The following values of net spin moment per atom and Fermi velocity were obtained by calculation for 6 crystals of space group P-3m1. All calculations used WC as implemented in GPAW. The structures used were those relaxed previously with PBEsol, a separate method.

| crystal | net moment per atom (μB) | mean Fermi velocity (×10⁵ m/s) |
|---|---|---|
| VMnP2 | 0.3 | 2.5 |
| MnCoTe2 | 0.7 | 3.2 |
| NbMnP2 | 0.4 | 3.3 |
| MnHgTe2 | 0.6 | 3.7 |
| MnCdTe2 | 1.2 | 3.9 |
| MnZnTe2 | 1.1 | 4.2 |

Among these crystals the Fermi velocity is highest for MnZnTe2 (4.2 ×10⁵ m/s) and lowest for VMnP2 (2.5 ×10⁵ m/s). A larger net spin moment per atom mostly goes together with a higher Fermi velocity in this table.

Compared with NbMnP2, MnCoTe2 has a larger net spin moment per atom, 0.7 μB against 0.4 μB. Its Fermi velocity, however, is lower: 3.2 ×10⁵ m/s against 3.3 ×10⁵ m/s. Along MnZnTe2 4.2 ×10⁵ m/s, MnCdTe2 3.9 ×10⁵ m/s, MnHgTe2 3.7 ×10⁵ m/s, where a single element moves down its group, the Fermi velocity decreases from each member to the next.